The table holds the band gap and elastic constant C13 of 10 crystals of space group R3. All values are my own calculations with PBEsol, run in VASP 6.6.1. Band gaps calculated with PBEsol are usually smaller than measured ones. These results say nothing about whether each crystal can actually be made, and some exist only on paper.

```
crystal,band gap (eV),C13 (GPa)
NaHgAs3O6,1.52,9.7
Co3PdSi4,0.00,159.0
ZnSnBi2O6,3.02,53.3
Co4Si3Ge,0.00,148.8
KHgAs3O6,1.48,18.0
Co3PdSi3Ge,0.00,147.1
LiHgAs3O6,2.06,4.4
Co3IrSi3Ge,0.00,165.8
MgZnGeSnO6,2.31,89.1
Ag3SCl,0.65,45.0
```

As a rule, a higher elastic constant C13 goes with a smaller band gap in this table. An exception I find is ZnSnBi2O6, whose elastic constant C13 (53.3 GPa) is higher than that of NaHgAs3O6 (9.7 GPa) while its band gap (3.02 eV) is larger than that of NaHgAs3O6 (1.52 eV). The elastic constant C13 grows steadily along LiHgAs3O6 4.4 GPa, NaHgAs3O6 9.7 GPa, KHgAs3O6 18.0 GPa.